For 10 crystals of two elements, the Fermi velocity and density of states near the Fermi level listed in the table are results of calculations carried out with PySCF at the WC level. Structural relaxation preceded the calculations and was performed with r2SCAN. The mean atomic mass given in the table is not a calculated result but follows directly from the chemical formula.

| crystal | mean atomic mass (u) | mean Fermi velocity (×10⁵ m/s) | DOS within 0.2 eV of the Fermi level (states/eV per atom) |
|---|---|---|---|
| AlP (rock salt) | 28.98 | 6.63 | 0.328 |
| AlP (WC type) | 28.98 | 11.80 | 0.298 |
| NbS (NiAs type) | 62.48 | 5.12 | 0.675 |
| TiCd (P4/nmm) | 80.14 | 3.67 | 0.596 |
| Zn3Pt (P-6m2) | 97.81 | 7.50 | 0.371 |
| WN (wurtzite) | 98.92 | 3.94 | 0.685 |
| PtGe2 (P6/mmm) | 113.45 | 6.18 | 0.668 |
| IrRu (P-3m1) | 146.64 | 5.19 | 0.881 |
| AuSn (NiAs type) | 157.84 | 11.60 | 0.323 |
| Au3Pt (P-6m2) | 196.50 | 9.00 | 0.378 |

On the whole, the Fermi velocity and the density of states near the Fermi level move in opposite directions: where the Fermi velocity is higher, the density of states near the Fermi level is usually lower. One pair that goes against it is IrRu and TiCd. Although IrRu has the higher Fermi velocity, 5.19 ×10⁵ m/s compared with 3.67 ×10⁵ m/s, its density of states near the Fermi level of 0.881 states/eV per atom is higher than the 0.596 states/eV per atom of TiCd. Of the crystals in the table, IrRu has the highest density of states near the Fermi level, at 0.881 states/eV per atom, while AlP (WC type) has the lowest, at 0.298 states/eV per atom.